A table of minimum direct gap and volume per atom for crystals that contain tungsten

We calculated the minimum direct gap and volume per atom for 14 crystals that contain tungsten, using PBE in VASP 6.6.1, and collected the results in the table that follows.

```
crystal	minimum direct gap (eV)	volume per atom (Å³)
CdW2SnO8 (P2)	1.76	13.875
HfWO5 (Cc)	2.29	12.726
Sr2PtWO6 (I4/m)	0.94	13.980
WPbO4 (P2_1/c)	2.66	15.819
HfWO5 (I4mm)	1.57	19.578
WO3 (P1)	2.76	16.340
WMo2TeO12 (I4mm)	1.12	14.047
ZnWO4 (P2/c)	2.87	11.437
WSeO6 (P4mm)	0.93	14.115
BaCaW2O8 (I-4)	4.13	15.476
W3MoO12 (P4)	0.45	14.179
Ca2WMoO8 (C2)	3.29	14.270
WO3 (P4/ncc)	0.78	14.208
WMoO6 (P2_1/m)	0.18	14.459
```

Of all the crystals here, the minimum direct gap is largest for BaCaW2O8 (4.13 eV) and smallest for WMoO6 (0.18 eV). In this table the volume per atom and the minimum direct gap don't show any clear relation to each other.